# Mean nearest-neighbour distance and maximum zone-centre phonon frequency without LO shift of crystals that contain bismuth

Calculations with PBEsol in VASP 6.6.1 supplied the mean nearest-neighbour distance and maximum zone-centre phonon frequency without LO shift shown for the 14 crystals that contain bismuth in this table.

\begin{tabular}{lrr}
\hline
crystal & mean nearest-neighbour distance (Å) & max. phonon at Γ, no LO shift (cm⁻¹) \\
\hline
CsBi2 (cubic Laves) & 3.60 & 75.7 \\
MgBi (WC type) & 3.13 & 200.6 \\
Na6BiSb (P-6m2) & 3.12 & 197.1 \\
Bi3Se2S (P-3m1) & 2.97 & 194.1 \\
Tl2BiSbSe4 (C2/m) & 2.97 & 150.3 \\
ZnSnBi2 (R3m) & 2.77 & 182.7 \\
TlBiCl4 (Cmmm) & 2.76 & 253.7 \\
CuBiPI (R3m) & 2.70 & 271.3 \\
Bi3As5 (R3m) & 2.67 & 207.8 \\
Al3BiSbAs (P3m1) & 2.58 & 347.2 \\
Al4BiAs3 (P3m1) & 2.50 & 352.7 \\
ScBiTeO2 (I4mm) & 2.39 & 475.6 \\
NaBiF6 (R-3) & 2.05 & 543.0 \\
Ba2BiPO6 (Fm-3m) & 2.03 & 735.1 \\
\hline
\end{tabular}

Crystals with a larger mean nearest-neighbour distance tend to have a lower maximum zone-centre phonon frequency without LO shift, though the trend is not strict. Among the crystals that break the pattern are MgBi and ZnSnBi2, where a larger mean nearest-neighbour distance for MgBi (3.13 Å against 2.77 Å) goes with a higher maximum zone-centre phonon frequency without LO shift (200.6 cm⁻¹ against 182.7 cm⁻¹).

These results say nothing about whether each crystal can be made, and some of the structures exist only on paper.